For 7 crystals of two elements, minimum direct gap and shear modulus as calculated with PW91 using SIESTA 5.4.2.

| crystal | structure | minimum direct gap (eV) | shear modulus (GPa) |
|---|---|---|---|
| CrSi2 | P6_422 | 0.5 | 149 |
| Li3P | Fm-3m | 3.0 | 37 |
| AlP | wurtzite | 2.4 | 45 |
| SrCl2 | fluorite | 5.7 | 14 |
| SrBr2 | fluorite | 4.8 | 10 |
| SiSn | zinc blende | 0.3 | 38 |
| SrI2 | fluorite | 3.4 | 8 |

Shear modulus ranges from 8 GPa for SrI2 to 149 GPa for CrSi2. On the whole, the larger the minimum direct gap, the lower the shear modulus. For SrCl2 the minimum direct gap is larger than for SrI2 (5.7 eV, 3.4 eV), but the shear modulus is higher (14 GPa, 8 GPa). In SrCl2 14 GPa, SrBr2 10 GPa, SrI2 8 GPa, one element moves down its group and shear modulus falls at each step.